### Energy above the bulk, mean nearest-neighbour distance and layer spacing calculated for sheets that contain chlorine

The following table reports calculated energy above the bulk, mean nearest-neighbour distance and layer spacing for 10 sheets that contain chlorine, obtained with MACE-MPA-0+D3(BJ) in MACE.

| crystal | form | energy above the bulk (J/m²) | mean nearest-neighbour distance (Å) | layer spacing (Å) |
|---|---|---|---|---|
| Hf2BrN2Cl | 2 layers | 0.30 | 2.34 | 9.41 |
| Ti2BrN2Cl | 3 layers | 0.33 | 2.18 | 8.08 |
| Ga4N3Cl3 | 2 layers | 0.33 | 1.96 | 7.20 |
| NiICl | 3 layers | 0.31 | 2.53 | 6.27 |
| MgCl2 | 4 layers | 0.21 | 2.51 | 5.84 |
| CdCl2 | 5 layers | 0.21 | 2.66 | 5.80 |
| CuCl2 | 2 layers | 0.19 | 2.28 | 5.75 |
| MgCdCl4 | 3 layers | 0.22 | 2.54 | 5.75 |
| Mg2ZnCl6 | 2 layers | 0.23 | 2.49 | 5.72 |
| LiBiBr2Cl2 | 2 layers | 0.20 | 2.65 | 4.98 |

In general, the energy above the bulk increases with the layer spacing, so that a larger layer spacing mostly goes along with a higher energy above the bulk. This trend is not without exceptions. MgCl2 has a larger layer spacing than Mg2ZnCl6 (5.84 Å against 5.72 Å), yet its energy above the bulk is lower (0.21 J/m² against 0.23 J/m²).

Another deviation is found when Hf2BrN2Cl is compared with Ga4N3Cl3. The larger layer spacing belongs to Hf2BrN2Cl (9.41 Å, compared with 7.20 Å for Ga4N3Cl3), but the energy above the bulk of Hf2BrN2Cl, 0.30 J/m², is lower than that of Ga4N3Cl3, 0.33 J/m². For the 3 crystals that contain nitrogen, we obtain a mean energy above the bulk of 0.32 J/m², while the rest average 0.22 J/m².